This page gives calculated bulk modulus, entropy at 298 K, refractive index and Young's modulus for 10 crystals that contain bromine. The calculations were done in VASP at the PBEsol level.

```
crystal    structure  bulk modulus (GPa)  entropy at 298 K (J/(K·mol of atoms))  long-wavelength refractive index  Young's modulus (GPa)
Rb4BrCl3       Pm-3m                  16                                  49.54                             1.562                   20.5
Rb4Br3Cl       Pm-3m                  14                                  52.82                             1.593                   18.6
RbBr       rock salt                  14                                  54.09                             1.608                   17.9
CsBr       rock salt                  13                                  58.47                             1.628                   14.8
Li4BrCl3       Pm-3m                  33                                  31.38                             1.787                   54.8
Rb2IBr        P4/mmm                  12                                  57.68                             1.789                   15.3
SrBrF         P4/nmm                  46                                  35.95                             1.825                   60.4
Sr2H2BrCl       P4mm                  40                                  27.98                             1.974                   57.4
Li3AgBr4       Pm-3m                  35                                  41.88                             2.073                   40.6
PbBrF         P4/nmm                  48                                  43.24                             2.356                   50.4
```

Of all crystals in the table, PbBrF has the highest refractive index (2.356) and Rb4BrCl3 the lowest refractive index (1.562). There is a rough trend that the refractive index is higher where the bulk modulus is higher.

The trend breaks for Rb4BrCl3 and Rb2IBr. Rb4BrCl3 has a bulk modulus of 16 GPa and Rb2IBr one of 12 GPa, yet the refractive index is 1.562 for Rb4BrCl3 and 1.789 for Rb2IBr, so lower for Rb4BrCl3. Averaged over the 4 crystals that contain rubidium, the refractive index is 1.638. For the rest it is 1.940.